The table below lists the Fermi velocities of 8 crystals of two elements, as calculated with revPBE in FLEUR MaX-R8.1. Prior to these calculations, each crystal structure was relaxed with PBEsol. Unlike the other columns, the mean atomic mass is obtained from the formula alone and was not calculated.

| crystal | mean Fermi velocity (×10⁵ m/s) | mean atomic mass (u) |
|---|---|---|
| CeS (rock salt) | 1.310 | 86.1 |
| TiH2 (fluorite) | 1.932 | 16.6 |
| VH2 (fluorite) | 3.424 | 17.7 |
| ScH2 (fluorite) | 5.613 | 15.7 |
| AlRu (CsCl type) | 5.630 | 64.0 |
| HfN (zinc blende) | 7.540 | 96.2 |
| PtSn (NiAs type) | 10.591 | 156.9 |
| LiPb (CsCl type) | 14.030 | 107.1 |

The Fermi velocity ranges from 1.310 ×10⁵ m/s for CeS to 14.030 ×10⁵ m/s for LiPb. Crystals with a higher Fermi velocity are generally found to have a higher mean atomic mass as well, although the trend is not followed in every case. Exceptions do occur. For ScH2, a Fermi velocity of 5.613 ×10⁵ m/s is found together with a mean atomic mass of 15.7 u, and for CeS, a Fermi velocity of 1.310 ×10⁵ m/s together with a mean atomic mass of 86.1 u. Thus ScH2 has the higher Fermi velocity, but its mean atomic mass is lower. If the crystals that contain hydrogen are taken separately, 3 in number, their mean Fermi velocity is found to be 3.656 ×10⁵ m/s, compared with 7.820 ×10⁵ m/s for the remainder.